Using the unnamed code at the r2SCAN level, we calculated the maximum zone-centre phonon frequency without LO shift and c-axis lattice thermal conductivity at 300 K of 7 crystals of space group R3m that contain sulfur. The results are tabulated below.

| crystal | max. phonon at Γ, no LO shift (cm⁻¹) | c-axis lattice thermal conductivity at 300 K (W/(m K)) |
|---|---|---|
| Zn3BeSeS3 | 482.2 | 16.9 |
| MgZn3SeS3 | 357.6 | 14.5 |
| Zn3CdSeS3 | 309.5 | 11.2 |
| Zn2TeS | 296.1 | 9.8 |
| Zn5Cd2S7 | 345.8 | 6.5 |
| Cd2TeS | 255.7 | 4.6 |
| Zn3HgSeS3 | 302.4 | 4.0 |

The highest maximum zone-centre phonon frequency without LO shift in the table belongs to Zn3BeSeS3, at 482.2 cm⁻¹, and the lowest to Cd2TeS, at 255.7 cm⁻¹. Sorting the table by c-axis lattice thermal conductivity at 300 K shows the maximum zone-centre phonon frequency without LO shift generally increasing as well, with some exceptions. For Zn3CdSeS3 and Zn5Cd2S7 the pattern is reversed: Zn3CdSeS3 has the higher c-axis lattice thermal conductivity at 300 K (11.2 W/(m K) vs 6.5 W/(m K)) but the lower maximum zone-centre phonon frequency without LO shift (309.5 cm⁻¹ vs 345.8 cm⁻¹). The 4 crystals that contain selenium have a mean maximum zone-centre phonon frequency without LO shift of 362.9 cm⁻¹, compared with 299.2 cm⁻¹ for the rest.